**The ionisation energy, band gap and electron affinity of films with (11-20) faces**

The table below lists the calculated ionisation energy, band gap and electron affinity of 13 films with (11-20) faces, obtained with HSE06 in VASP 6.6.1. Before these calculations, all structures were relaxed with PBE.

| crystal | crystal structure | film | ionisation energy (eV) | band gap (eV) | electron affinity (eV) |
|---|---|---|---|---|---|
| K4ZnP2(11-20) | R-3m | 8.5 Å | 3.038 | 0.79 | 2.24 |
| AlIn2SbAs2(11-20) | P3m1 | 4.4 Å | 5.599 | 2.17 | 3.43 |
| AlB3N4(11-20) | P3m1 | 4.1 Å | 6.055 | 2.95 | 3.10 |
| TiSiC2(11-20) | P6_3mc | 8.0 Å | 4.732 | 1.65 | 3.08 |
| NaBiS2(11-20) | R-3m | 8.1 Å | 5.345 | 2.59 | 2.76 |
| Sr4BrN2F(11-20) | – | 8 Å, Br at the surface | 3.226 | 1.50 | 1.73 |
| TiHgN2(11-20) | P3m1 | 5.1 Å | 5.215 | 2.35 | 2.86 |
| Ga2In2AsP3(11-20) | R3m | 10.2 Å | 5.505 | 1.61 | 3.89 |
| Al2PN(11-20) | R3m | 5.2 Å | 5.768 | 1.69 | 4.07 |
| Ge(11-20) | P6_3/mmc | 6.1 Å, H-capped | 5.397 | 2.60 | 2.80 |
| Zn4CdTe2S3(11-20) | R3m | 8.3 Å | 6.064 | 2.56 | 3.50 |
| GaIn2SbP2(11-20) | P3m1 | 4.3 Å | 5.659 | 2.22 | 3.44 |
| Si2Sn(11-20) | P-3m1 | 6.2 Å, H-capped | 5.275 | 2.12 | 3.16 |

At one end of the range sits Zn4CdTe2S3(11-20), with an ionisation energy of 6.064 eV. At the other end is K4ZnP2(11-20), with 3.038 eV. The ionisation energy and the electron affinity tend to rise together, with a higher ionisation energy generally accompanied by a larger electron affinity. AlB3N4(11-20) does not fit this tendency: its ionisation energy is higher than that of Ga2In2AsP3(11-20) (6.055 eV against 5.505 eV), yet its electron affinity is smaller (3.10 eV against 3.89 eV).